We take 10 crystals of the CsCl type and compare their lattice parameter a and density, calculated with PET-MAD-S 1.6 using UPET. Mean atomic mass is read off the composition, so it is not a result of the runs.

```
crystal   a (Å)  mean atomic mass (u)  density (g/cm³)
MgO      2.6251                 20.15            3.700
AlCo     2.8205                 42.96            6.358
CuPd     2.9808                 84.98           10.656
NaSi     3.4399                 25.54            2.084
InS      3.4512                 73.44            5.933
PbSe     3.7628                143.09            8.920
CaTl     3.8518                122.23            7.104
NaI      4.0092                 74.95            3.862
CaY      4.1777                 64.49            2.938
CsAu     4.2546                164.94            7.113
```

A higher mean atomic mass usually comes with a higher density here, with some exceptions. NaI breaks this: its mean atomic mass is higher than that of AlCo, 74.95 u against 42.96 u, yet its density is lower, 3.862 g/cm³ against 6.358 g/cm³.

Compared with AlCo, NaI has heavier atoms but a lower density. Each atom in NaI takes up 32.221 Å³, against 11.219 Å³ in AlCo. With density equal to mean atomic mass over volume per atom, the larger volume explains the result. CuPd has the highest density in the table, 10.656 g/cm³, while NaSi has the lowest, 2.084 g/cm³.